# Calculated density and maximum atomic spin moment of crystals that contain aluminium

Listed below are 10 crystals that contain aluminium together with their density and maximum atomic spin moment, as calculated with PBE using the unnamed code.

```
crystal                density (g/cm³)  max. spin moment of an atom (μB)
Al2CoNi (P4/mmm)                  5.98                             0.533
TiNbAl2Co4 (R-3m)                 6.96                             0.886
Al7Co4Rh3 (P3m1)                  6.41                             1.343
AlFe6BiN2 (Fm-3m)                 8.41                             1.829
Ca4Mn2Al2O11 (P4/mmm)             3.95                             2.259
Al2Fe6C (P4/mmm)                  6.62                             2.287
Mn5Al2Ga3 (C2/m)                  6.70                             2.496
ZnCrAlS4 (Imma)                   3.56                             2.659
AlCo2O4 (spinel)                  4.94                             2.745
AlFe3Co4 (Im-3m)                  7.71                             2.804
```

Of all entries, AlFe6BiN2 shows the highest density and ZnCrAlS4 the lowest, with values of 8.41 g/cm³ and 3.56 g/cm³. The values in the table reveal no clear connection between density and maximum atomic spin moment. The 3 crystals that contain iron have a mean density of 7.58 g/cm³, while the others average 5.50 g/cm³.